**Table of Fermi velocity, formation energy and volume per atom for crystals that contain molybdenum**

This entry gives the calculated Fermi velocity, formation energy and volume per atom for 11 crystals that contain molybdenum, obtained with r2SCAN+SOC in the unnamed code.

| crystal | structure | mean Fermi velocity (×10⁵ m/s) | formation energy (eV/atom) | volume per atom (Å³) |
|---|---|---|---|---|
| MoGeC2 | R3m | 3.236 | 0.54 | 12.49 |
| InMo3 | P4/mmm | 3.412 | 0.24 | 17.01 |
| TaMoC2 | R3m | 3.817 | 0.08 | 13.32 |
| WMoSiC | Pmm2 | 3.709 | 0.05 | 12.87 |
| WMoSiGe | Pmm2 | 4.112 | 0.00 | 15.33 |
| TiMo | Cmmm | 4.646 | −0.07 | 15.81 |
| TiTaMo2 | Heusler | 4.903 | −0.11 | 16.19 |
| GaMo2C | R3m | 4.745 | −0.15 | 13.14 |
| Al2Mo | P6/mmm | 3.981 | −0.17 | 14.96 |
| Pt3Mo | I4/mmm | 4.108 | −0.26 | 15.14 |
| MoB2 | P6/mmm | 6.668 | −0.27 | 8.73 |

No crystal here exceeds InMo3 in volume per atom (17.01 Å³), and none falls below MoB2 (8.73 Å³). The table reveals no clear link between the formation energy and the volume per atom.